Net spin moments per atom for a set of crystals that contain manganese

Given: the net spin moments per atom of 7 crystals that contain manganese, as calculated with r2SCAN in VASP. Before these calculations, the crystal structures were relaxed with PBE+U. Only the mean atomic mass is taken from the formula. The calculations do not supply it.

```
crystal,mean atomic mass (u),net moment per atom (μB)
LiZr2MnF11 (C2/m),30.2,0.333
Sr5Mn2CrO10 (I4/mmm),42.2,0.162
Zr2Mn2O7 (Ima2),36.8,0.727
Sr2VMn2F12 (P-1),33.2,0.647
Ba2MnAs2O8 (C2/m),46.7,0.000
NaMn3Fe4O12 (Im-3),30.2,1.500
V2MnCd2O8 (Cmce),39.2,0.384
```

The largest net spin moment per atom belongs to NaMn3Fe4O12, at 1.500 μB, and the smallest net spin moment per atom to Ba2MnAs2O8, at 0.000 μB. Crystals with a larger net spin moment per atom mostly have a lower mean atomic mass. Zr2Mn2O7 and LiZr2MnF11 go against it. Although the net spin moment per atom of Zr2Mn2O7 (0.727 μB) is larger than that of LiZr2MnF11 (0.333 μB), its mean atomic mass (36.8 u) is higher than the 30.2 u of LiZr2MnF11.